### Calculated mean nearest-neighbour distance and layer spacing of sheets that contain tin

We begin with a table of 10 sheets that contain tin. It shows the mean nearest-neighbour distance and layer spacing of each crystal, calculated in SevenNet with SevenNet-0+D3(BJ).

| crystal | form | mean nearest-neighbour distance (Å) | layer spacing (Å) |
|---|---|---|---|
| BaSnF4 | 2 layers | 2.346 | 10.857 |
| HgSnSe2 | 3 layers | 2.701 | 7.955 |
| ZnSnSe2 | 2 layers | 2.560 | 7.628 |
| GeSn2Se6 | 3 layers | 2.612 | 6.188 |
| Sn3Se2S4 | 2 layers | 2.605 | 5.860 |
| SnS2 | turned 180°, S over Sn | 2.581 | 5.842 |
| SnSe2 | 4 layers | 2.734 | 5.832 |
| HfSnSe2S2 | 3 layers | 2.591 | 5.828 |
| SnSeS | 2 layers | 2.643 | 5.682 |
| PtSnS4 | 2 layers | 2.427 | 5.097 |

If we compare mean nearest-neighbour distance and layer spacing, no consistent pattern emerges in this set. Of the crystals in the table, SnSe2 has the largest mean nearest-neighbour distance, 2.734 Å, and BaSnF4 has the smallest, 2.346 Å.